### A table of lattice parameter c, minimum direct gap and volume per atom for crystals of space group P6_222 that contain oxygen

The table lists the lattice parameter c, minimum direct gap and volume per atom of 10 crystals of space group P6_222 that contain oxygen, which I calculated with PBEsol in VASP 6.6.1.

\begin{tabular}{lrrr}
\hline
crystal & c (Å) & minimum direct gap (eV) & volume per atom (Å³) \\
\hline
CaSO4 & 6.26 & 5.8 & 14.6 \\
LuPO4 & 6.19 & 5.3 & 13.6 \\
YPO4 & 6.22 & 5.5 & 14.1 \\
SnO2 & 6.59 & 2.0 & 22.7 \\
CO2 & 4.64 & 6.3 & 8.1 \\
CaTeO4 & 7.11 & 2.4 & 18.3 \\
LaPO4 & 6.42 & 5.2 & 16.0 \\
CaSeO4 & 6.60 & 3.7 & 16.4 \\
SiO2 & 5.57 & 5.7 & 13.9 \\
TiO2 & 6.27 & 3.5 & 19.7 \\
\hline
\end{tabular}

The largest minimum direct gap I found is that of CO2 (6.3 eV). The smallest minimum direct gap is that of SnO2 (2.0 eV). Broadly, the minimum direct gap falls as the volume per atom rises across the table, though not in every case. One exception is CaSO4: its volume per atom is larger than that of LuPO4 (14.6 Å³ against 13.6 Å³), yet its minimum direct gap is larger (5.8 eV against 5.3 eV). The series CaSO4 5.8 eV, CaSeO4 3.7 eV, CaTeO4 2.4 eV changes a single element down its group, and the minimum direct gap falls step by step.